The table below lists the Poisson's ratio, mean nearest-neighbour distance, bulk modulus and elastic constant C33 of 15 crystals that contain hafnium, which I calculated with PET-OMAD-S in UPET 0.3.1.

| crystal | Poisson's ratio | mean nearest-neighbour distance (Å) | bulk modulus (GPa) | C33 (GPa) |
|---|---|---|---|---|
| HfVWC3 (P3m1) | 0.245 | 2.1496 | 289.5 | 478.33 |
| Mg2HfGeSe6 (R3) | 0.334 | 2.6019 | 60.7 | 84.38 |
| HfNbC2 (P-6m2) | 0.367 | 2.2801 | 233.1 | 594.27 |
| HfTaVC2 (R3m) | 0.239 | 2.1473 | 206.4 | 395.71 |
| Hf2TiCN2 (P3m1) | 0.219 | 2.1947 | 243.2 | 430.16 |
| HfMoAsC (P3m1) | 0.275 | 2.3273 | 192.2 | 372.84 |
| Zr2HfCN2 (P3m1) | 0.238 | 2.2693 | 233.5 | 386.65 |
| Hf3Nb2Al3 (P6_3/mcm) | 0.313 | 2.7638 | 119.1 | 177.25 |
| HfTiNb2C2N2 (P3m1) | 0.285 | 2.1935 | 262.0 | 527.98 |
| HfO2 (P4_2/nmc) | 0.324 | 2.0512 | 182.1 | 293.08 |
| HfTiWN3 (P3m1) | 0.350 | 2.1554 | 288.8 | 366.10 |
| HfNbSiC (R3m) | 0.347 | 2.3381 | 168.4 | 269.95 |
| ZrHfC (R3m) | 0.356 | 2.2567 | 122.9 | 219.10 |
| Hf5CN4 (I4/m) | 0.239 | 2.2426 | 262.2 | 581.00 |
| Hf2TiC3 (I4/mmm) | 0.211 | 2.2036 | 231.5 | 517.67 |

On the whole, crystals with a higher bulk modulus also have a higher elastic constant C33, though the rule is not strict. I would point to HfTiWN3 and Hf2TiC3 as a case that goes against this. Although HfTiWN3 has the higher bulk modulus (288.8 GPa, compared with 231.5 GPa), its elastic constant C33 (366.10 GPa) is lower than that of Hf2TiC3 (517.67 GPa). I would single out HfNbC2 and Zr2HfCN2: close in bulk modulus (233.1 GPa, 233.5 GPa), clearly apart in elastic constant C33 (594.27 GPa, 386.65 GPa).